For 10 crystals that contain bismuth, minimum direct gaps were calculated with revTPSS, using VASP. Structures had been relaxed with r2SCAN before these calculations. The mean atomic mass is not a calculated result. It follows from the formula.

| crystal | minimum direct gap (eV) | mean atomic mass (u) |
|---|---|---|
| Ge2BiSbS5 (Cm) | 0.531 | 71 |
| Ba2NbBiO6 (Amm2) | 0.874 | 67 |
| AgBiSe2 (R-3m) | 0.944 | 119 |
| LiTiSnBiO6 (R3) | 2.396 | 48 |
| Ba2TaBiO6 (R-3) | 2.578 | 76 |
| Sc2AlBiO6 (R3) | 2.604 | 42 |
| BiVO4 (I4_1/amd) | 2.666 | 54 |
| TaVBi2O8 (P2/c) | 2.736 | 65 |
| TaBi2SbO8 (P2/c) | 2.814 | 71 |
| KHf2BiO6 (P4/mmm) | 2.890 | 70 |

The mean atomic mass does not follow the minimum direct gap in any clear way here. Split by whether they contain tantalum, the crystals give mean minimum direct gap values of 2.709 eV (3 crystals) and 1.844 eV (the rest).

The largest minimum direct gap belongs to KHf2BiO6 (2.890 eV), the smallest to Ge2BiSbS5 (0.531 eV). Ba2TaBiO6 and Sc2AlBiO6 match in minimum direct gap (2.578 eV against 2.604 eV) but not in mean atomic mass (76 u against 42 u).